Computed densities of crystals of space group P2_1/m

For 6 crystals of space group P2_1/m, the densities were calculated with r2SCAN, using the unnamed plane-wave code, and are given in the following table. No calculation enters the mean atomic mass, which is given by the formula of each crystal.

```
crystal  mean atomic mass (u)  density (g/cm³)
Na                      22.99            1.010
V2O5                    25.98            3.707
Ga                      69.72            6.365
MoTe2                  117.05            7.080
HfO3                    56.62            8.084
Bi                     208.98           10.109
```

Crystals with a higher mean atomic mass tend to have a higher density as well. A counterexample is provided by Ga and HfO3. The mean atomic mass is 69.72 u for Ga and 56.62 u for HfO3, so that of Ga is higher. The density is 6.365 g/cm³ for Ga and 8.084 g/cm³ for HfO3, so that of Ga is lower. The lower density of Ga follows from the space its atoms take up. Its volume per atom is 18.19 Å³, against 11.63 Å³ for HfO3, and this outweighs the greater mean atomic mass of Ga.